Here 12 indium-doped crystals are set side by side by their change in volume per atom, maximum gap near the Fermi level and substitution energy. Every value was computed with PBEsol using VASP.

```
crystal     crystal structure                      defect  change in volume (%)  max. gap near the Fermi level (eV)  substitution energy (eV)
KAlSiO4                  P31c  In-doped, cell of 42 atoms                 4.446                               3.976                     7.934
Mg3ZnGe2O8               R-3m  In-doped, cell of 28 atoms                 3.684                               2.014                     2.838
SrSnO3                   Imma  In-doped, cell of 30 atoms                 1.389                               2.035                     2.437
MgSe              zinc blende  In-doped, cell of 54 atoms                 1.032                               2.045                     2.402
Si2SnO6                    C2  In-doped, cell of 36 atoms                 1.266                               3.183                     2.394
ZrSiC2                    R3m  In-doped, cell of 28 atoms                 2.838                               1.032                     1.894
ZnSe              zinc blende  In-doped, cell of 32 atoms                 2.833                               0.957                     1.515
Si                    diamond  In-doped, cell of 54 atoms                 1.032                               0.257                     1.440
MgZn5O6                    Cm  In-doped, cell of 36 atoms                 2.365                               0.807                     0.784
BaSi2                    Pnma  In-doped, cell of 24 atoms                 0.917                               0.335                     0.674
Al5As4P                   R3m  In-doped, cell of 30 atoms                 1.352                               1.205                     0.594
Cd2HgS3                  P3m1  In-doped, cell of 36 atoms                 0.860                               0.315                    -0.404
```

At one end of the range stands In-doped KAlSiO4, whose maximum gap near the Fermi level of 3.976 eV is the largest here. At the other end is In-doped Si, with 0.257 eV. There is a general trend linking the two properties. Crystals whose maximum gap near the Fermi level is larger mostly have a substitution energy that is higher too. The trend does not always hold. In-doped Si2SnO6 has a larger maximum gap near the Fermi level than In-doped Mg3ZnGe2O8 (3.183 eV against 2.014 eV), yet its substitution energy is lower: 2.394 eV compared with 2.838 eV. The defect energies assume neutral defects and atoms that are exchanged with the pure elements.